**The transverse speed of sound and longitudinal speed of sound of crystals that contain oxygen**

Collected here are the transverse speed of sound and longitudinal speed of sound of 11 crystals that contain oxygen, as obtained from MACE-MPA-0+D3(BJ) calculations in MACE. Derived from the formula alone, the mean atomic mass is not a calculated result.

| crystal | transverse speed of sound (km/s) | mean atomic mass (u) | longitudinal speed of sound (km/s) |
|---|---|---|---|
| Sr6GeSnO2 (Pmma) | 2.892 | 74.91 | 4.65 |
| MgHfIn6O12 (C2) | 1.672 | 54.19 | 4.46 |
| La2MnCdO6 (R-3) | 1.824 | 54.12 | 4.99 |
| ScInCdO4 (R3m) | 2.388 | 48.03 | 5.57 |
| Y2O3 (R-3c) | 3.418 | 45.16 | 6.52 |
| ZrHfTiGeO8 (I-4) | 3.482 | 43.18 | 6.99 |
| Zr2HfSiO8 (C222) | 2.954 | 43.08 | 6.68 |
| Ge3N2O3 (Cmcm) | 3.903 | 36.74 | 6.91 |
| Zn2AlGa3O8 (R-3m) | 3.713 | 35.35 | 7.06 |
| Si3SnO8 (P2/m) | 5.692 | 27.58 | 9.74 |
| ScAlO3 (R3c) | 5.085 | 23.99 | 8.92 |

In most cases, a crystal with a higher longitudinal speed of sound also has a higher transverse speed of sound. La2MnCdO6 and Sr6GeSnO2 run against this tendency: the longitudinal speed of sound of La2MnCdO6 is higher (4.99 km/s against 4.65 km/s), yet its transverse speed of sound is lower (1.824 km/s against 2.892 km/s). With 5.692 km/s, Si3SnO8 shows the highest transverse speed of sound of the set, whereas MgHfIn6O12, at 1.672 km/s, shows the lowest transverse speed of sound.